**Calculated band gap and electron affinity of films that contain selenium**

Using AM05 as implemented in SIESTA 5.4.2, we computed the band gap and electron affinity of 9 films that contain selenium. The table below summarizes these values.

| crystal | crystal structure | film | band gap (eV) | electron affinity (eV) |
|---|---|---|---|---|
| MgCd2HgSe4(010) | Cm | 8.6 Å | 1.59 | 4.3 |
| Cd3TeSeS(010) | Cm | 8.7 Å | 1.68 | 4.0 |
| Zn5TeSe2S2(100) | I-4m2 | 6.1 Å | 1.69 | 3.4 |
| Cd2SeS(100) | Pmn2_1 | 8.6 Å | 1.74 | 4.0 |
| CdHgTeSe(11-20) | R3m | 4.5 Å | 1.80 | 3.5 |
| MgZnSe2(10-10) | P6_3mc | 7.2 Å | 2.00 | 4.0 |
| SrMgTeSe(11-20) | R3m | 4.3 Å | 2.42 | 2.2 |
| Na4SeS(101) | P4/mmm | 7.7 Å | 2.48 | 1.3 |
| ZnCd2SeS2(11-20) | P3m1 | 4.1 Å | 2.50 | 3.3 |

Of all the entries, ZnCd2SeS2(11-20) reaches the largest band gap, 2.50 eV, whereas MgCd2HgSe4(010) shows the smallest, 1.59 eV. Crystals with a larger band gap tend to have a smaller electron affinity. An exception is MgZnSe2(10-10): its band gap is larger than that of Zn5TeSe2S2(100) (2.00 eV against 1.69 eV), yet its electron affinity is larger (4.0 eV against 3.4 eV). The band gap of Na4SeS(101) (2.48 eV) is close to that of ZnCd2SeS2(11-20) (2.50 eV), whereas their electron affinity is clearly different (1.3 eV and 3.3 eV).